## Computed lattice parameter b, formation energy and density for crystals of space group P2_1/c that contain selenium

The values in the table are the lattice parameter b, formation energy and density of 14 crystals of space group P2_1/c that contain selenium, each calculated with MACE-MPA-0 in MACE.

| crystal | b (Å) | formation energy (eV/atom) | density (g/cm³) |
|---|---|---|---|
| TaSeN | 5.86 | -0.731 | 10.21 |
| IrRuSe4 | 6.03 | -0.399 | 9.20 |
| PdPtSe4 | 6.23 | -0.253 | 8.49 |
| TaRuSe4 | 6.17 | -0.355 | 8.37 |
| HfSe2 | 6.78 | -1.172 | 8.11 |
| FeAsSe | 5.82 | -0.320 | 7.37 |
| La2Se2O | 7.48 | -2.639 | 6.07 |
| VInSe4 | 6.48 | -0.412 | 5.95 |
| ZrSe2 | 6.79 | -1.212 | 5.87 |
| SiSnSe4 | 6.91 | -0.134 | 5.21 |
| GeSnSe4 | 6.91 | -0.198 | 5.12 |
| SnPSe3 | 7.92 | -0.265 | 4.62 |
| BaPSe3 | 8.21 | -1.028 | 4.40 |
| GeSe2O6 | 6.83 | -1.214 | 4.06 |

Among these crystals, TaSeN had the highest density, at 10.21 g/cm³, and GeSe2O6 the lowest, at 4.06 g/cm³. The density and the lattice parameter b tended to move in opposite directions in this table. A counterexample came from PdPtSe4 and FeAsSe: with 8.49 g/cm³ the density of PdPtSe4 was higher than the 7.37 g/cm³ of FeAsSe, but its lattice parameter b of 6.23 Å was larger than 5.82 Å. The expected order also failed to hold for La2Se2O and GeSe2O6. It was La2Se2O that had the higher density, 6.07 g/cm³ against 4.06 g/cm³, but the lattice parameter b of La2Se2O was larger, 7.48 Å against 6.83 Å for GeSe2O6. The mean density was 4.98 g/cm³ for the 3 crystals that contain tin and 7.10 g/cm³ for the remainder.